Below are rev-vdW-DF2 values of volume per atom and formation energy for 13 crystals of space group P3m1, obtained with VASP. Unlike the other columns, the mean atomic mass is fixed by the formula alone.

```json
[
  {"crystal": "Ga2B4P3N3", "mean atomic mass (u)": 26, "volume per atom (Å³)": 12.14, "formation energy (eV/atom)": 0.179},
  {"crystal": "Zr2HfVO8", "mean atomic mass (u)": 45, "volume per atom (Å³)": 13.44, "formation energy (eV/atom)": -3.104},
  {"crystal": "Al2CuPbS5", "mean atomic mass (u)": 54, "volume per atom (Å³)": 18.69, "formation energy (eV/atom)": -0.762},
  {"crystal": "Mo2TeSe", "mean atomic mass (u)": 100, "volume per atom (Å³)": 19.54, "formation energy (eV/atom)": 0.116},
  {"crystal": "VSnSe2S2", "mean atomic mass (u)": 65, "volume per atom (Å³)": 21.79, "formation energy (eV/atom)": -0.554},
  {"crystal": "PtMo3Te3Se5", "mean atomic mass (u)": 105, "volume per atom (Å³)": 22.28, "formation energy (eV/atom)": -0.363},
  {"crystal": "WSn3Se5S3", "mean atomic mass (u)": 86, "volume per atom (Å³)": 23.65, "formation energy (eV/atom)": -0.334},
  {"crystal": "Al4Se3S", "mean atomic mass (u)": 47, "volume per atom (Å³)": 24.25, "formation energy (eV/atom)": -0.797},
  {"crystal": "CuGe2SnTe5", "mean atomic mass (u)": 107, "volume per atom (Å³)": 26.84, "formation energy (eV/atom)": -0.073},
  {"crystal": "Sn5Te4Se6", "mean atomic mass (u)": 105, "volume per atom (Å³)": 28.31, "formation energy (eV/atom)": -0.222},
  {"crystal": "Ga2GeBi2Te7", "mean atomic mass (u)": 127, "volume per atom (Å³)": 30.06, "formation energy (eV/atom)": -0.156},
  {"crystal": "HgGeSb2Te5", "mean atomic mass (u)": 128, "volume per atom (Å³)": 30.24, "formation energy (eV/atom)": -0.092},
  {"crystal": "HgPbSb2Te5", "mean atomic mass (u)": 143, "volume per atom (Å³)": 31.95, "formation energy (eV/atom)": -0.150}
]
```

The volume per atom ranges from 12.14 Å³ for Ga2B4P3N3 to 31.95 Å³ for HgPbSb2Te5. Where the mean atomic mass is higher, the volume per atom is usually larger too. Counter to this, the volume per atom of Mo2TeSe (19.54 Å³) is smaller than that of Al4Se3S (24.25 Å³), although Mo2TeSe has the higher mean atomic mass (100 u against 47 u). Averaged over the 7 crystals that contain tellurium, the volume per atom is 27.03 Å³. The remaining crystals average 18.99 Å³.